**Data for point defects in crystals that contain cobalt: density of states near the Fermi level, outward shift of the neighbours and maximum shift of a host atom**

This table holds calculated density of states near the Fermi level, outward shift of the neighbours and maximum shift of a host atom for 8 point defects in crystals that contain cobalt. I ran the calculations in the unnamed code at the PBE level.

\begin{tabular}{lrrrrr}
\hline
crystal & crystal structure & defect & DOS within 0.4 eV of the Fermi level (states/eV per atom) & mean outward shift of neighbours (Å) & max. shift of a host atom (Å) \\
\hline
Co2Si & Pnma & Co-on-Si antisite, cell of 24 atoms & 0.9 & 0.01 & 0.05 \\
YGa5Co & P4/mmm & Y vacancy, cell of 27 atoms & 0.4 & -0.13 & 0.17 \\
YScCo4B4 & P4/mmm & Y-on-Co antisite, cell of 40 atoms & 0.5 & 0.36 & 0.44 \\
Fe4Co & I4/m & Co vacancy, cell of 24 atoms & 0.8 & -0.08 & 0.08 \\
FeCo & C2/m & Co vacancy (14-fold site), cell of 23 atoms & 0.8 & -0.03 & 0.07 \\
CoSi2 & fluorite & Co-on-Si antisite, cell of 48 atoms & 0.4 & 0.00 & 0.02 \\
FeCoSi4 & R-3m & Fe vacancy, cell of 23 atoms & 0.5 & 0.02 & 0.03 \\
TiVCo2Si2 & Pmn2\_1 & Ti-on-V antisite, cell of 24 atoms & 0.8 & 0.01 & 0.05 \\
\hline
\end{tabular}

There is no clear tendency linking the maximum shift of a host atom with the outward shift of the neighbours among these crystals.